## Table of outward shift of the neighbours, density of states near the Fermi level, defect formation energy and maximum shift of a host atom for point defects in crystals that contain arsenic

Here you'll find 6 point defects in crystals that contain arsenic. For each, the outward shift of the neighbours, density of states near the Fermi level, defect formation energy and maximum shift of a host atom were calculated with r2SCAN in VASP 6.6.1.

```
crystal,crystal structure,defect,mean outward shift of neighbours (Å),DOS within 0.4 eV of the Fermi level (states/eV per atom),defect formation energy (eV),max. shift of a host atom (Å)
TaNbAsP,Cm,"P-on-As antisite (next to 2 Nb and 4 Ta), cell of 24 atoms",-0.044,0.198,-0.665,0.0
Nb2AsC,P6_3/mmc,"Nb vacancy, cell of 31 atoms",-0.011,0.280,3.221,0.1
ScAs,rock salt,"Sc vacancy, cell of 31 atoms",0.007,0.221,5.809,0.0
CdPd5As,P4/mmm,"Pd-on-As antisite, cell of 28 atoms",0.090,0.567,3.455,0.1
CuAsS,Pnma,"S-on-Cu antisite, cell of 24 atoms",0.195,0.262,2.433,0.5
AlInSbAs,R3m,"In-on-As antisite, cell of 28 atoms",0.214,0.400,1.142,0.3
```

There is a general tendency here: the maximum shift of a host atom is mostly larger where the outward shift of the neighbours is larger. Not every pair fits. The outward shift of the neighbours of the Sc vacancy in ScAs is larger than that of the Nb vacancy in Nb2AsC (0.007 Å against -0.011 Å), and still the maximum shift of a host atom of the Sc vacancy in ScAs is smaller (0.0 Å against 0.1 Å). Among these, the In-on-As antisite in AlInSbAs has the largest outward shift of the neighbours (0.214 Å) and the P-on-As antisite in TaNbAsP has the smallest outward shift of the neighbours (-0.044 Å).